Minimum optical phonon frequency, elastic constant C44 and elastic constant C12 of crystals of space group R3m

The following values of minimum optical phonon frequency, elastic constant C44 and elastic constant C12 were obtained by calculation for 14 crystals of space group R3m. All calculations used MACE-MPA-0 as implemented in MACE.

| crystal | min. optical phonon at Γ (cm⁻¹) | C44 (GPa) | C12 (GPa) |
|---|---|---|---|
| SrLi3AuSb2 | 34 | 8.23 | 24.78 |
| Mg2TeS | 62 | 13.09 | 34.79 |
| MgMnSeS | 98 | 33.73 | 49.66 |
| In5AsP3N | 35 | 22.90 | 50.16 |
| TlAuP2 | 25 | 7.00 | 51.62 |
| Al3CuAg | 67 | 32.32 | 70.31 |
| TiCoSi2Ge2 | 136 | 86.72 | 85.44 |
| ZrVSiN | 91 | 50.49 | 88.61 |
| Ga2CO | 102 | 51.68 | 90.22 |
| AlInCdO4 | 72 | 30.21 | 103.53 |
| Sc3AlGaN5 | 96 | 109.94 | 141.17 |
| Co7W3Mo3 | 60 | 84.89 | 167.57 |
| HfTiAl4C5 | 92 | 103.63 | 172.47 |
| V2Ga2CoRe3 | 87 | 82.12 | 202.59 |

- The highest minimum optical phonon frequency in the table is that of TiCoSi2Ge2, at 136 cm⁻¹, and the lowest is that of TlAuP2, at 25 cm⁻¹.
- The data show that a higher elastic constant C44 is usually found alongside a higher minimum optical phonon frequency.
- One departure from this concerns MgMnSeS and Co7W3Mo3. Although the minimum optical phonon frequency of MgMnSeS is higher, at 98 cm⁻¹ against 60 cm⁻¹, its elastic constant C44 is lower, at 33.73 GPa against 84.89 GPa.
- With a minimum optical phonon frequency of 91 cm⁻¹, ZrVSiN is close to HfTiAl4C5 (92 cm⁻¹). The elastic constant C44 of the two is nonetheless quite different, 50.49 GPa for ZrVSiN and 103.63 GPa for HfTiAl4C5.